## Computed electron affinity and effective electron mass of selected single layers

The table lists the electron affinity and effective electron mass of 12 single layers, calculated with PBEsol in the unnamed code.

\begin{tabular}{lrr}
\hline
crystal & electron affinity (eV) & electron mass (mₑ) \\
\hline
CaHCl & 2.6 & 0.59 \\
ZrTiSnSe6 & 5.4 & 0.63 \\
PtSnSe2S2 & 4.7 & 0.50 \\
GaIn5Te6 & 3.9 & 0.15 \\
LiNbCl6 & 5.3 & 2.06 \\
CrBrO & 4.6 & 0.88 \\
Hf3TiS8 & 5.6 & 0.50 \\
Bi5SbSe9 & 5.1 & 0.11 \\
ZrSeS & 5.4 & 0.34 \\
CaHI & 2.7 & 0.45 \\
ZrPtSn2Se4S4 & 5.3 & 0.39 \\
CaHBr & 2.7 & 0.55 \\
\hline
\end{tabular}

A clear trend of the electron affinity with the effective electron mass is not found for these crystals.